Record of mean nearest-neighbour distance, density and effective hole mass for crystals that contain germanium

This entry records the mean nearest-neighbour distance, density and effective hole mass of 6 crystals that contain germanium. The values came from PBEsol calculations run in VASP. Mean atomic masses were taken from the formulas, not from the calculations.

```
crystal              mean nearest-neighbour distance (Å)  density (g/cm³)  mean atomic mass (u)  hole mass (mₑ)
CsGeBr3 (R3m)                                       2.88              4.5                  89.1            0.05
HgGeSe2 (Pmn2_1)                                    2.49              7.6                 107.8            0.31
GeSnO4 (P312)                                       1.79              3.5                  42.6            3.25
Mg3SiGe2P3N3 (P31m)                                 1.98              3.2                  31.8            0.35
GeCO4 (P2_1)                                        1.51              4.0                  24.8            4.12
SiGe2 (Imma)                                        2.41              4.4                  57.8            0.11
```

Crystals with a larger mean nearest-neighbour distance mostly had a smaller effective hole mass. One case ran the other way: HgGeSe2, with the larger mean nearest-neighbour distance (2.49 Å against 2.41 Å for SiGe2), had an effective hole mass of 0.31 mₑ, larger than the 0.11 mₑ of SiGe2. Of the crystals in the table, CsGeBr3 had the largest mean nearest-neighbour distance (2.88 Å) and GeCO4 the smallest mean nearest-neighbour distance (1.51 Å).